We collect here the mean nearest-neighbour distance and electron affinity of 9 films that contain magnesium. Each value was computed with PBEsol using the unnamed plane-wave code.

| crystal | crystal structure | film | mean nearest-neighbour distance (Å) | electron affinity (eV) |
|---|---|---|---|---|
| Mg2PbSe3(001) | – | 9 Å, Mg at the surface | 2.84 | 4.7 |
| MgTe(11-20) | NiAs type | 6.3 Å | 2.80 | 4.4 |
| SrMg2As2(11-20) | P-3m1 | 17.6 Å | 2.74 | 3.0 |
| Mg3P2(11-20) | P-3m1 | 12.4 Å | 2.55 | 3.4 |
| Mg2Zn2HgSe5(100) | I-4m2 | 4.1 Å | 2.43 | 3.8 |
| MgZnO2(110) | P4/mmm | 12.7 Å | 2.11 | 3.2 |
| Mg3Zn2O5(110) | I4/mmm | 8.5 Å | 2.10 | 2.8 |
| MgSb2O6(100) | P4_2/mnm | 7.0 Å | 1.95 | 6.3 |
| La2MgMnO6(11-20) | R-3 | 5.5 Å | 1.95 | 4.4 |

Within this table, the mean nearest-neighbour distance and the electron affinity show no evident correlation.